Using SIESTA 5.4.2 at the LDA level, I obtained the bulk modulus and volume per atom of 16 crystals that contain lithium, as listed below.

```
crystal      structure  bulk modulus (GPa)  volume per atom (Å³)
CaLi2      cubic Laves                  17                  25.2
LiGa2Co        Heusler                 130                  11.8
Li2AgGe        Heusler                  66                  13.9
LiCl         rock salt                  43                  15.4
Li2TaNbO6           R3                 134                  10.2
LiNbO3             R3c                 127                  10.2
Li2CdGe        Heusler                  56                  15.2
LiGa2Pt        Heusler                 125                  13.8
LiGa2Ir        Heusler                 144                  13.4
Na2Li2SeS          R3m                  36                  20.1
LiAgPtSn         F-43m                 126                  16.0
LiGa2Rh        Heusler                 129                  13.2
LiCuBrCl            Pm                  40                  20.3
LiInO           P4/mmm                  86                  12.8
Li2MgPb        Heusler                  37                  18.5
LiGaS2            P3m1                  48                  19.2
```

In this table LiGa2Ir has the highest bulk modulus, 144 GPa, and CaLi2 the lowest, 17 GPa. Crystals with a higher bulk modulus mostly have a smaller volume per atom. I note an exception in LiGa2Ir and LiNbO3: LiGa2Ir has the higher bulk modulus (144 GPa, against 127 GPa for LiNbO3), while its volume per atom of 13.4 Å³ is larger than the 10.2 Å³ of LiNbO3. Likewise, LiAgPtSn has a higher bulk modulus than Li2AgGe (126 GPa against 66 GPa), but I find its volume per atom to be larger: 16.0 Å³ against 13.9 Å³. Down the group, the bulk modulus goes up at some steps and down at others: LiGa2Co 130 GPa, LiGa2Rh 129 GPa, LiGa2Ir 144 GPa. Of the crystals in the table, 5 contain gallium. Their mean bulk modulus is 115 GPa, against 70 GPa for the remaining ones.

I keep in mind that LDA usually underestimates volumes slightly, so the densities are slightly too high. Calculations of this kind do not show whether all of these crystals can be made, and some exist only on paper.